Table of band gap and mean nearest-neighbour distance for crystals of space group P-4m2

Here we collect the band gap and mean nearest-neighbour distance of 12 crystals of space group P-4m2. The values come from calculations with HSE06, run in the unnamed code. The calculations say nothing about whether these crystals can be made. Some of them exist only on paper.

```
crystal     band gap (eV)  mean nearest-neighbour distance (Å)
NiCuO2               0.00                               1.8956
ZnGaN2               0.00                               1.9482
GeSnC2               2.01                               2.0597
Al3CuP2S2            2.27                               2.3233
Al3CuP2Se2           1.93                               2.3890
Al3CuP2Te2           1.35                               2.4645
ZrTiNi2Ge2           0.81                               2.4691
Ti2NiPtGe2           0.61                               2.4694
Ga2SbP               0.81                               2.4716
TaAl2W5              0.00                               2.5672
MnCdTe2              1.60                               2.7894
In2Au2SnSb           0.00                               2.8845
```

Of all crystals here, In2Au2SnSb has the largest mean nearest-neighbour distance, with 2.8845 Å. At the other end is NiCuO2, with 1.8956 Å. In this set, the band gap does not follow the mean nearest-neighbour distance in any clear way. Along Al3CuP2S2 2.3233 Å, Al3CuP2Se2 2.3890 Å, Al3CuP2Te2 2.4645 Å, only one element is replaced, each time by the next one down its group. Each step raises the mean nearest-neighbour distance.